### Crystals that contain oxygen: mean nearest-neighbour distance, bulk modulus, shear modulus and maximum zone-centre phonon frequency without LO shift

We calculated the mean nearest-neighbour distance, bulk modulus, shear modulus and maximum zone-centre phonon frequency without LO shift of 17 crystals that contain oxygen. The method was PET-OMat-S, and the runs were done in UPET.

```
crystal    structure  mean nearest-neighbour distance (Å)  bulk modulus (GPa)  shear modulus (GPa)  max. phonon at Γ, no LO shift (cm⁻¹)
ScIn3O6           R3                               2.1271              154.42                 63.3                                 582.4
TiMn2MoO6         R3                               2.0072              146.96                 41.0                                 606.9
MgGaInO4        Imma                               2.0468              139.60                 60.8                                 609.0
Na2TaO3         C2/m                               2.1171               88.80                 55.8                                 634.9
HfCoO3           R-3                               2.0485              151.32                 59.2                                 635.9
TaFePb2O6     P4/mmm                               2.1384              159.72                 78.2                                 703.1
NbV2IrO8        C2/m                               1.9720              212.01                 95.8                                 703.9
Hf3VO8          Cmmm                               2.1458              255.70                107.4                                 725.2
Mn2CdSnO6      P-3m1                               1.9930              139.49                 44.5                                 728.6
ScAl2FeO6      P-3m1                               1.9219              193.08                102.4                                 732.0
MgAl4CoO8      F-43m                               1.9399              183.44                 95.1                                 738.3
Li2VCo3O8        R3m                               1.8316              125.56                 67.9                                 753.3
Sr2HfMnO6       I4/m                               2.0908              161.16                 77.9                                 772.1
NbV3O8          Cmmm                               1.9646              216.09                 97.1                                 802.6
KSbN2O8          R-3                               1.5570               41.96                 32.2                                1319.2
MnCoC2O6         R-3                               1.4748              103.70                 50.2                                1376.3
CoNiC2O6         R-3                               1.4613              122.02                 67.3                                1392.3
```

The shear modulus and the bulk modulus tend to move together. A higher shear modulus usually comes with a higher bulk modulus. There can be exceptions. Not every pair follows this. For Li2VCo3O8, the shear modulus is 67.9 GPa, above the 59.2 GPa of HfCoO3. But the bulk modulus of Li2VCo3O8 is 125.56 GPa, which is lower than the 151.32 GPa of HfCoO3. Group the crystals. The 4 that contain vanadium have a mean bulk modulus of 202.34 GPa. The remaining ones have a mean of 137.36 GPa.